### Table of formation energy and minimum direct gap for crystals that contain niobium

The table lists the formation energy and minimum direct gap of 12 crystals that contain niobium, calculated with LDA in Quantum ESPRESSO.

```
crystal,structure,formation energy (eV/atom),minimum direct gap (eV)
Sr2ScNbO6,Amm2,-3.4665,1.51
LaNbO4,P-4m2,-3.2029,1.92
Sr2LaNbO6,Amm2,-3.1772,1.84
LiLaNb2O7,I-4m2,-3.1648,1.79
KLiTaNbO6,R3,-2.9323,2.80
LiNbO3,R3c,-2.9172,3.51
CsNbO3,cubic perovskite,-2.6990,1.30
ScNbPb2O6,Pmm2,-2.6171,2.29
Li2NbSbO6,R-3,-2.4213,3.41
TaNbIn2O8,I-4m2,-2.3434,2.72
Li2NbBiO6,R-3,-2.1689,1.84
TaNbN2,Imm2,-1.5499,0.66
```

The table shows no clear relation between the formation energy and the minimum direct gap. Among the crystals listed, TaNbN2 has the highest formation energy, at -1.5499 eV/atom, and Sr2ScNbO6 the lowest formation energy, at -3.4665 eV/atom. The 3 crystals that contain lanthanum have a mean formation energy of -3.1816 eV/atom. For the others, the mean is -2.5684 eV/atom.